We calculated the formation energy and band gap of 8 crystals of space group Cmcm that contain silver. The method was PBE, and the program was SIESTA.

| crystal | formation energy (eV/atom) | band gap (eV) |
|---|---|---|
| CsAgCl2 | -1.486 | 2.388 |
| Ag2SiO3 | -1.309 | 0.857 |
| K2AgSb | -0.444 | 1.211 |
| Ca2Ag7 | -0.247 | 0.000 |
| Ag2S | -0.047 | 0.969 |
| CuAgAu2Sn2 | -0.042 | 0.000 |
| NiAgAu2Sn2 | -0.012 | 0.000 |
| NiCuAg | 0.189 | 0.000 |

The formation energy of NiCuAg is the highest in this set, at 0.189 eV/atom. At the other end, CsAgCl2 has a formation energy of -1.486 eV/atom. Crystals with a higher formation energy tend to have a smaller band gap. The trend is not strict. The trend does not hold for K2AgSb and Ag2SiO3. K2AgSb has a higher formation energy than Ag2SiO3 (-0.444 eV/atom and -1.309 eV/atom). Its band gap of 1.211 eV is still larger than the 0.857 eV of Ag2SiO3.